### Table of band gaps for crystals of three elements

Values of band gaps for 8 crystals of three elements are given below. They were computed with GPAW 26.7.0 using MS2. Crystal structures were relaxed with HSE06 before these calculations. Mean atomic mass is derived from the formula, not from the calculations.

| crystal | structure | mean atomic mass (u) | band gap (eV) |
|---|---|---|---|
| KGaO2 | R-3m | 35.2 | 3.598 |
| NaGaO2 | R-3m | 31.2 | 3.539 |
| KTaO3 | cubic perovskite | 53.6 | 2.363 |
| AlAgSe2 | I-42d | 73.2 | 1.664 |
| BaSnO3 | cubic perovskite | 60.8 | 1.345 |
| IrSbSe | P2_13 | 131.0 | 1.284 |
| RhSbSe | P2_13 | 101.2 | 0.899 |
| AlAuTe2 | I-42d | 119.8 | 0.678 |

The largest band gap in the table is that of KGaO2 (3.598 eV), the smallest that of AlAuTe2 (0.678 eV). A higher mean atomic mass mostly goes with a smaller band gap. KGaO2 departs from the tendency relative to NaGaO2: mean atomic mass 35.2 u against 31.2 u, band gap 3.598 eV against 3.539 eV. Its band gap is thus larger although its mean atomic mass is higher.